# Formation energy, density of states near the Fermi level and volume per atom computed for crystals of three elements

17 crystals of three elements were calculated with PBE in CP2K. The table gives their formation energy, density of states near the Fermi level and volume per atom.

| crystal | formation energy (eV/atom) | DOS within 0.2 eV of the Fermi level (states/eV per atom) | volume per atom (Å³) |
|---|---|---|---|
| Hf2Ti3N5 (Immm) | -1.837 | 0.368 | 10.5 |
| TaNb4N5 (R-3m) | -1.034 | 0.479 | 10.8 |
| WSiC2 (P-4m2) | 0.419 | 0.684 | 11.9 |
| AlNiCu2 (P2/m) | -0.243 | 0.448 | 12.3 |
| Ni3PtSi4 (P4mm) | -0.423 | 0.299 | 12.6 |
| Ni4Pt2Si3 (Amm2) | -0.541 | 0.245 | 12.8 |
| AlNi2W (Heusler) | -0.160 | 0.659 | 12.9 |
| IrWO6 (P4/mmm) | -1.342 | 0.385 | 13.5 |
| Ru2SiGe (Pmn2_1) | -0.323 | 0.764 | 14.4 |
| Hf3MoN2 (Imm2) | -1.114 | 0.508 | 14.8 |
| PdPtP (P-62m) | -0.325 | 0.602 | 15.2 |
| Al6Co2Pt (Immm) | -0.446 | 0.614 | 15.9 |
| NiPd3Ge4 (Pm) | -0.353 | 0.315 | 16.1 |
| LiAg2Ge (Heusler) | -0.153 | 0.247 | 16.8 |
| Al4CuAg (Cmmm) | 0.087 | 0.309 | 18.0 |
| LaNiAg (P-62m) | -0.261 | 0.556 | 21.5 |
| SrAg2As2 (P4/nmm) | -0.436 | 0.304 | 22.8 |

Ru2SiGe has the highest density of states near the Fermi level in the table, 0.764 states/eV per atom, and Ni4Pt2Si3 the lowest, 0.245 states/eV per atom. Knowing the formation energy of an entry says little about its density of states near the Fermi level in this table.